## Point defects in crystals that contain tungsten: substitution energy, change in volume per atom and distance to the site's neighbours

We calculated substitution energy, change in volume per atom and distance to the site's neighbours for 18 point defects in crystals that contain tungsten. All values come from MACE-MPA-0 calculations carried out in MACE 0.3.16.

```
crystal	crystal structure	defect	substitution energy (eV)	change in volume (%)	mean distance to neighbours (Å)
WMoN2	P3m1	Ti-doped, cell of 36 atoms	-2.4	-0.22	1.970
TaW2Mo2N5	P-6m2	Nb-doped, cell of 40 atoms	-1.5	0.56	2.216
Hf2W2C3	R-3m	N-doped, cell of 28 atoms	-0.9	-0.20	2.253
WMo2	I4/mmm	Nb-doped, cell of 27 atoms	-0.5	0.56	2.759
TiAl2W3C2	P3m1	Mo-doped, cell of 32 atoms	-0.4	0.00	2.108
W3MoSi8	P2/m	Nb-doped, cell of 24 atoms	-0.3	0.77	2.638
W2MoSi6	C222	V-doped, cell of 36 atoms	-0.2	-0.47	2.584
TiAl6W	P4/mmm	Fe-doped, cell of 32 atoms	0.1	-0.14	2.726
Al5CuWMo	P4/mmm	Pd-doped, cell of 32 atoms	0.1	1.32	2.713
WMoSi3Ge	P4mm	Nb-doped, cell of 24 atoms	0.2	0.94	2.656
WMoSi2Ge2	P4mm	Mn-doped, cell of 24 atoms	0.2	-1.26	2.640
TaWCN	Pmm2	P-doped, cell of 32 atoms	0.6	2.58	2.327
WSiGe	Cmcm	As-doped, cell of 36 atoms	1.0	0.77	2.720
Al10WMo	P312	In-doped, cell of 36 atoms	1.1	1.17	2.838
CoWP	Pnma	Zn-doped, cell of 24 atoms	2.2	1.62	2.383
W	bcc	Cd-doped, cell of 32 atoms	2.4	0.66	2.809
HfWN2	P-6m2	Pb-doped, cell of 36 atoms	3.8	1.85	2.470
W2C	Pbcn	Cl-doped, cell of 24 atoms	4.6	2.68	2.379
```

As a rule, though not without exceptions, the change in volume per atom is larger for crystals whose substitution energy is higher. A departure from this pattern is seen for Mn-doped WMoSi2Ge2 and Nb-doped TaW2Mo2N5. Their substitution energies are 0.2 eV and −1.5 eV, so Mn-doped WMoSi2Ge2 has the higher substitution energy, but the changes in volume per atom are −1.26 % and 0.56 %, so the change in volume per atom of Mn-doped WMoSi2Ge2 is smaller. The same kind of deviation appears for Cd-doped W and Pd-doped Al5CuWMo. With 2.4 eV, Cd-doped W has the higher substitution energy of the two (against 0.1 eV for Pd-doped Al5CuWMo), and yet its change in volume per atom of 0.66 % is smaller than the value of 1.32 % for Pd-doped Al5CuWMo. Of all the entries, Cl-doped W2C reaches the highest substitution energy and Ti-doped WMoN2 the lowest, with 4.6 eV and −2.4 eV respectively. The defect energies are given for neutral defects, with atoms exchanged with the pure elements.